This table brings together 11 films with (001) faces that contain palladium and their surface energy and mean nearest-neighbour distance. The numbers come from MEAM calculations run in LAMMPS.

```
crystal      crystal structure    film  surface energy (J/m²)  mean nearest-neighbour distance (Å)
V4Pd5(001)              I4/mmm   7.4 Å                  2.323                                 2.67
Co3Pd2(001)               C2/m   4.1 Å                  2.235                                 2.49
Co2Pd(001)                Immm   4.0 Å                  2.008                                 2.48
Ni4Pd(001)                C2/m  10.6 Å                  2.005                                 2.50
CoPd(001)                Fd-3m   7.5 Å                  1.986                                 2.55
Ti2Pd3(001)               Cmcm   4.6 Å                  1.956                                 2.73
NiPd(001)                 C2/m  17.3 Å                  1.776                                 2.58
Pd(001)                    fcc   9.8 Å                  1.735                                 2.73
AlPd8(001)              I4/mmm   3.9 Å                  1.726                                 2.62
Ni3Pd2(001)               C2/m  10.9 Å                  1.713                                 2.51
Ni5Pd(001)                P2/m  18.3 Å                  1.637                                 2.51
```

In this table, the surface energy and the mean nearest-neighbour distance show no clear relation to each other.